We calculated the minimum direct gap and formation energy of 10 crystals that contain magnesium at the r2SCAN level with GPAW. The values are listed in the table below. The mean atomic mass listed in the table is not a calculated quantity but follows directly from the chemical formula.

```
crystal,structure,minimum direct gap (eV),mean atomic mass (u),formation energy (eV/atom)
Mg3Bi2,P-3m1,0.5,98.2,-0.3202
MgCd2Hg3Te6,P3m1,0.3,134.7,-0.4738
Mg3Zn2Pb3S8,C2/m,1.8,67.6,-1.0039
MgZn2Se3,P3m1,2.1,65.3,-1.0434
MgSnO2,R3m,0.6,43.8,-1.7682
Mg3Zn5O8,Pm,2.1,33.0,-2.0752
BaSrMgTeO6,F-43m,3.3,47.3,-2.5533
KMgF3,cubic perovskite,8.6,24.1,-3.5680
MgF2,fluorite,8.0,20.8,-3.6695
MgF2,rutile,8.2,20.8,-3.8219
```

The minimum direct gap ranges from 0.3 eV for MgCd2Hg3Te6 to 8.6 eV for KMgF3. There is a general tendency for the formation energy to decrease as the minimum direct gap increases. A comparison of Mg3Bi2 and MgCd2Hg3Te6 runs against this tendency. Mg3Bi2 has the larger minimum direct gap of the two (0.5 eV against 0.3 eV), while its formation energy (-0.3202 eV/atom) is higher than that of MgCd2Hg3Te6 (-0.4738 eV/atom).